The table lists the mean nearest-neighbour distance, elastic constant C13 and shear modulus of 8 crystals that contain lithium, all calculated with PBE in CP2K 2026.2.

```
crystal           mean nearest-neighbour distance (Å)  C13 (GPa)  shear modulus (GPa)
NaLiTaNbO6 (R3)                                1.9735      41.50                 52.3
LiScS2 (R-3m)                                  2.6054      23.05                 37.1
Li2PtC2 (P-3m1)                                1.8305      19.06                 29.7
Li3P (P6/mmm)                                  2.4497      -0.05                 15.8
LiInS2 (P3m1)                                  2.4358      15.95                 14.3
CsLiTeO4 (I-4)                                 2.0812      13.06                 11.3
LiPbP (P4_2/mmc)                               2.5609      24.38                  9.5
LiAg3O2 (R-3m)                                 1.9538      58.87                  5.2
```

In this set, the mean nearest-neighbour distance does not follow the elastic constant C13 in any recognizable way. LiScS2 has the largest mean nearest-neighbour distance in the table, 2.6054 Å, and Li2PtC2 the smallest, 1.8305 Å.